**Computed values of mean nearest-neighbour distance, minimum optical phonon frequency and maximum zone-centre phonon frequency without LO shift for crystals of space group R-3m**

The following table contains calculated mean nearest-neighbour distance, minimum optical phonon frequency and maximum zone-centre phonon frequency without LO shift for 13 crystals of space group R-3m. The calculations used optB88-vdW as implemented in SIESTA.

```
crystal   mean nearest-neighbour distance (Å)  min. optical phonon at Γ (cm⁻¹)  max. phonon at Γ, no LO shift (cm⁻¹)
MgCN2                                  1.4932                            255.2                               2080.31
CaCN2                                  1.5592                            256.2                               2011.80
SrCN2                                  1.6039                            213.6                               1983.78
HfNCl                                  2.3319                            105.1                                618.45
HfIN                                   2.4587                             61.6                                598.04
ScInN2                                 2.2895                            130.9                                565.99
GaInN2                                 2.2327                             95.2                                526.55
Sr2NF                                  2.6207                            111.8                                435.80
SrCaF4                                 2.3897                            115.6                                338.69
BaSrF4                                 2.5339                             80.2                                312.56
SrPbF4                                 2.5134                             63.4                                308.75
Ge2SeS                                 2.7977                           -110.7                                192.96
GeBi2Te4                               3.0909                             31.9                                151.08
```

The mean nearest-neighbour distance is largest for GeBi2Te4, at 3.0909 Å, and smallest for MgCN2, at 1.4932 Å. In general, the maximum zone-centre phonon frequency without LO shift is lower where the mean nearest-neighbour distance is larger. Contrary to this tendency, the maximum zone-centre phonon frequency without LO shift of HfNCl (618.45 cm⁻¹) is higher than that of GaInN2 (526.55 cm⁻¹), even though the mean nearest-neighbour distance of HfNCl (2.3319 Å) is larger than that of GaInN2 (2.2327 Å). For MgCN2 1.4932 Å, CaCN2 1.5592 Å, SrCN2 1.6039 Å, which differ only in one element taken from successive periods of the same group, the mean nearest-neighbour distance increases steadily. Where a phonon frequency in the table is negative, the frequency is imaginary. This signifies that the structure is not stable in the form shown.